Change in volume per atom, maximum gap near the Fermi level and distance to the site's neighbours across point defects in crystals that contain sulfur

Here 12 point defects in crystals that contain sulfur appear with their change in volume per atom, maximum gap near the Fermi level and distance to the site's neighbours, each computed with PBEsol using the unnamed code.

| crystal | crystal structure | defect | change in volume (%) | max. gap near the Fermi level (eV) | mean distance to neighbours (Å) |
|---|---|---|---|---|---|
| SnS2 | Fd-3m | 25% Si | -5.6 | 0.7 | 2.3392 |
| Cu2ZnSnS4 | I-4 | Ru-doped, cell of 32 atoms | -2.4 | 0.3 | 2.2448 |
| BeCd3S4 | P-43m | P-doped, cell of 32 atoms | 0.1 | 1.3 | 2.1512 |
| PtS | P4_2/mmc | Li-doped, cell of 32 atoms | 0.2 | 0.7 | 2.3589 |
| InPS4 | C2 | As-doped, +0.75% biaxial strain in the (100) plane, cell of 30 atoms | 0.6 | 2.0 | 2.1851 |
| CsAg3S2 | C2/m | 8.33% Cl | 0.6 | 0.2 | 2.9059 |
| ZnS | P6_3mc | 4.17% Hg | 1.2 | 1.9 | 2.4896 |
| Ga2Se2S | Imm2 | Te-doped, cell of 45 atoms | 1.2 | 1.2 | 2.6108 |
| CaHgSO | P6_3mc | 12.5% F, +1.6% biaxial strain in the (0001) plane | 1.3 | 0.7 | 2.5578 |
| Cd3Hg2SeS4 | I-4m2 | Sb-doped, cell of 30 atoms | 2.2 | 0.6 | 2.6488 |
| CaLa2S4 | I-42d | I-doped, cell of 28 atoms | 2.3 | 1.9 | 3.2048 |
| In2S3 | R-3c | 25% Y | 3.3 | 1.2 | 2.7101 |

The change in volume per atom ranges from -5.6 % for SnS2 with 25% Si to 3.3 % for In2S3 with 25% Y. A larger change in volume per atom tends to go with a larger distance to the site's neighbours. Compare CaHgSO with 12.5% F with CsAg3S2 with 8.33% Cl: CaHgSO with 12.5% F has the larger change in volume per atom (1.3 % versus 0.6 %) but the smaller distance to the site's neighbours (2.5578 Å versus 2.9059 Å).